**Calculated formation energy, minimum optical phonon frequency and maximum zone-centre phonon frequency without LO shift of crystals that contain zinc**

The table below lists the formation energy, minimum optical phonon frequency and maximum zone-centre phonon frequency without LO shift of 8 crystals that contain zinc, all calculated with PBE in CP2K 2026.2.

| crystal | structure | formation energy (eV/atom) | min. optical phonon at Γ (cm⁻¹) | max. phonon at Γ, no LO shift (cm⁻¹) |
|---|---|---|---|---|
| Zn3Au | Cu3Au type | -0.120 | 90.9 | 191.17 |
| ZnCuO2 | P4/mmm | -0.843 | 127.5 | 424.02 |
| ZnTeO4 | F-43m | -0.579 | -137.8 | 799.75 |
| CdZnS2 | R3m | -0.742 | 84.8 | 307.78 |
| ZnSnSbP | Pmm2 | -0.069 | -70.4 | 285.76 |
| Li2Zn | P6/mmm | -0.130 | -71.0 | 382.19 |
| ZnRe2 | I4/mmm | 0.150 | 172.4 | 222.37 |
| Ta2ZnMo | Heusler | 0.048 | 113.1 | 200.74 |

A higher formation energy mostly goes together with a lower maximum zone-centre phonon frequency without LO shift in this table, although some crystals depart from this. ZnRe2 is an exception: its formation energy is higher than that of Zn3Au (0.150 eV/atom against -0.120 eV/atom), yet its maximum zone-centre phonon frequency without LO shift is higher, 222.37 cm⁻¹ against 191.17 cm⁻¹. Of all the crystals in the table, ZnRe2 has the highest formation energy, 0.150 eV/atom, and ZnCuO2 the lowest, -0.843 eV/atom. The reader should read any negative entry in the table as an imaginary frequency, and an imaginary frequency means that the structure, as given, is not stable.